Using the unnamed code with PBEsol, we obtained the maximum gap near the Fermi level and change in volume per atom of 9 phosphorus-doped crystals that contain sulfur, listed in the table below.

```
crystal,crystal structure,defect,max. gap near the Fermi level (eV),change in volume (%)
MgS,P6_3mc,"P-doped, cell of 48 atoms",2.4,0.5
BaAl2Se2S2,Cccm,"P-doped, cell of 28 atoms",2.4,0.1
Ga2CdS4,I-4,"P-doped, cell of 35 atoms",1.2,0.5
CdSO4,Pmn2_1,"P-doped, cell of 24 atoms",1.0,7.1
Na2In3AgS6,C2/m,"P-doped, cell of 36 atoms",0.6,0.1
Cd3Se2S,Cm,"P-doped, cell of 36 atoms",0.6,-0.1
NaCrS2,R-3m,"P-doped, cell of 28 atoms",0.5,0.1
Cd5HgS6,P3m1,"P-doped, cell of 36 atoms",0.5,0.0
CdHgS2,Pna2_1,"P-doped, cell of 32 atoms",0.2,-0.2
```

The change in volume per atom spans from -0.2 % for P-doped CdHgS2 to 7.1 % for P-doped CdSO4. The table shows a tendency for the maximum gap near the Fermi level to rise along with the change in volume per atom.

P-doped CdSO4 and P-doped BaAl2Se2S2 go against this tendency. P-doped CdSO4 has the larger change in volume per atom (7.1 % against 0.1 %), yet its maximum gap near the Fermi level, 1.0 eV, is smaller than that of P-doped BaAl2Se2S2, 2.4 eV. P-doped NaCrS2 and P-doped Cd3Se2S do not follow the tendency either. P-doped NaCrS2 reaches the larger change in volume per atom of the two (0.1 % against -0.1 %), yet its maximum gap near the Fermi level (0.5 eV) is smaller than that of P-doped Cd3Se2S (0.6 eV).